**Results for films that contain aluminium: surface energy and mean nearest-neighbour distance**

Below are calculated values of the surface energy and mean nearest-neighbour distance for 14 films that contain aluminium. The method is LDA, and the program is GPAW.

| crystal | crystal structure | film | surface energy (J/m²) | mean nearest-neighbour distance (Å) |
|---|---|---|---|---|
| NbAlO4(010) | Cmmm | 9.7 Å | 0.7 | 1.884 |
| AlInSbN(11-20) | R3m | 7.7 Å | 0.4 | 2.092 |
| Sc3AlIn2N6(100) | C2/m | 14.1 Å | 2.2 | 2.107 |
| GaAlP2(100) | Pmn2_1 | 5.8 Å | 1.0 | 2.323 |
| GaAlAs2(010) | Cm | 7.9 Å | 0.8 | 2.410 |
| MnAl2Ni(110) | P4/mmm | 5.9 Å | 2.2 | 2.422 |
| Al4CuRh(100) | I422 | 8.9 Å | 1.8 | 2.453 |
| AlIn3As4(010) | Cm | 6.3 Å | 0.7 | 2.520 |
| AlIn2SbAs2(100) | Imm2 | 8.5 Å | 0.6 | 2.547 |
| Al2Au(111) | antifluorite | 6.9 Å | 1.2 | 2.553 |
| Ta2NbAl9(100) | C2/m | 6.8 Å | 1.9 | 2.638 |
| TiTaAl4(010) | Amm2 | 3.9 Å | 2.1 | 2.704 |
| AlIn2Sb3(11-20) | P3m1 | 6.7 Å | 0.6 | 2.708 |
| AlAu2(110) | I4/mmm | 7.0 Å | 1.0 | 2.709 |

At the top of the range in mean nearest-neighbour distance stands AlAu2(110), with 2.709 Å. At the bottom stands NbAlO4(010), with 1.884 Å. The data give no clear trend between the mean nearest-neighbour distance and the surface energy. Compare TiTaAl4(010) with AlAu2(110). Their values of mean nearest-neighbour distance are close, at 2.704 Å and 2.709 Å. Their values of surface energy are not: 2.1 J/m² and 1.0 J/m².